The table below holds layer spacing and mean nearest-neighbour distance for 9 sheets that contain platinum. All values were calculated with rev-vdW-DF2 using VASP 6.6.1.

| crystal | form | layer spacing (Å) | mean nearest-neighbour distance (Å) |
|---|---|---|---|
| NiPtO4 | 2 layers | 4.266 | 1.92 |
| PtAsF | 2 layers | 4.997 | 2.36 |
| PdPt3S8 | 2 layers | 5.493 | 2.40 |
| PtS2 | 4 layers | 4.903 | 2.40 |
| PtSeS | 3 layers | 5.001 | 2.46 |
| ZrPtSe2S2 | 2 layers | 5.922 | 2.48 |
| PtSe2 | 2 layers | 5.141 | 2.53 |
| TiPtTe2Se2 | 3 layers | 6.087 | 2.56 |
| PtTe | 2 layers | 6.747 | 2.62 |

Range of mean nearest-neighbour distance: from 1.92 Å for NiPtO4 to 2.62 Å for PtTe. In most rows a larger mean nearest-neighbour distance goes with a larger layer spacing. PtSeS and PdPt3S8 go against the trend. Mean nearest-neighbour distance: 2.46 Å and 2.40 Å. Layer spacing: 5.001 Å and 5.493 Å, so the layer spacing of PtSeS is smaller.